For this part of the work we calculated the density of states near the Fermi level and maximum atomic spin moment of 8 crystals that contain titanium, using PBE+D3(BJ) as implemented in GPAW, and the results are collected in the table below. The mean atomic mass in the table is not a result of the calculations but follows directly from the formula.

| crystal | structure | mean atomic mass (u) | DOS within 0.2 eV of the Fermi level (states/eV per atom) | max. spin moment of an atom (μB) |
|---|---|---|---|---|
| TiVI6 | P-31m | 107.5 | 0.55 | 2.055 |
| TiReSe3S | P3m1 | 83.8 | 0.63 | 0.250 |
| TiMoTeS3 | P3m1 | 61.3 | 0.63 | 0.154 |
| ZrTiBr3Cl3 | P31m | 60.6 | 0.53 | 0.287 |
| Ti2VSe4S2 | C2/m | 58.5 | 0.51 | 0.937 |
| TiVSe2S2 | P2/m | 53.5 | 0.56 | 0.534 |
| Ti2VSe2S4 | P3m1 | 48.1 | 0.33 | 0.981 |
| TiN | I4/mmm | 30.9 | 0.56 | 0.117 |

As the density of states near the Fermi level becomes higher, the maximum atomic spin moment generally becomes smaller, though a few crystals may depart from this pattern. This tendency does not hold everywhere. TiVI6 has a higher density of states near the Fermi level than Ti2VSe4S2 (0.55 states/eV per atom against 0.51 states/eV per atom), yet its maximum atomic spin moment of 2.055 μB is larger than the 0.937 μB of Ti2VSe4S2. Taking the mean maximum atomic spin moment separately, we obtain 1.127 μB for the 4 crystals that contain vanadium and 0.202 μB for all others.